### Computed change in volume per atom, distance to the site's neighbours and substitution energy in phosphorus-doped crystals

The table lists the change in volume per atom, distance to the site's neighbours and substitution energy of 12 phosphorus-doped crystals, calculated with PBEsol in Quantum ESPRESSO.

```
crystal      crystal structure                                                              defect  change in volume (%)  mean distance to neighbours (Å)  substitution energy (eV)
Li2MgSi                  P-43m                                           P-doped, cell of 32 atoms                  −0.4                           2.9608                      −0.7
Pb4SeS3                 P4/mmm                                           P-doped, cell of 32 atoms                  −0.8                           2.9027                       1.7
Cd3Te2Se                  P3m1                                           P-doped, cell of 36 atoms                  −1.0                           2.5072                       1.8
ZrNbCN                  P4/mmm  P-doped, +3.6% biaxial strain in the (001) plane, cell of 32 atoms                   1.6                           2.4905                       0.3
CdHgSeS                   P3m1                                           P-doped, cell of 36 atoms                  −0.9                           2.4733                       1.8
Zn3Hg3Se2S4               P3m1                                           P-doped, cell of 36 atoms                  −1.2                           2.4242                       0.9
TiTaC2                    R-3m                                           P-doped, cell of 28 atoms                   3.3                           2.3580                       1.4
NaCrS2                    R-3m   P-doped, −3% biaxial strain in the (0001) plane, cell of 28 atoms                   0.5                           2.3432                       1.9
Zn6SeS5                   P3m1                                           P-doped, cell of 48 atoms                   0.0                           2.2964                       2.3
TiAl2Mo3C2                P3m1                                           P-doped, cell of 32 atoms                   2.8                           2.2580                       1.5
Si3GeO8                   Cmmm                                           P-doped, cell of 24 atoms                   8.9                           2.1335                       8.7
Cu2O                     Pn-3m                                           P-doped, cell of 24 atoms                   5.8                           2.1209                       2.3
```

As a rule, a larger change in volume per atom goes with a smaller distance to the site's neighbours, though the pattern is not strict. The trend does not hold everywhere. Compared with P-doped Zn3Hg3Se2S4, P-doped Li2MgSi has a larger change in volume per atom (−0.4 % against −1.2 %), but its distance to the site's neighbours is larger (2.9608 Å against 2.4242 Å).

The same holds for P-doped ZrNbCN and P-doped Zn6SeS5: although P-doped ZrNbCN has a larger change in volume per atom, 1.6 % compared with 0.0 %, its distance to the site's neighbours (2.4905 Å) is larger than that of P-doped Zn6SeS5 (2.2964 Å). The largest distance to the site's neighbours in the table belongs to P-doped Li2MgSi (2.9608 Å), the smallest to P-doped Cu2O (2.1209 Å).

Each defect is neutral, and its energy is given for exchange of atoms with the pure elements.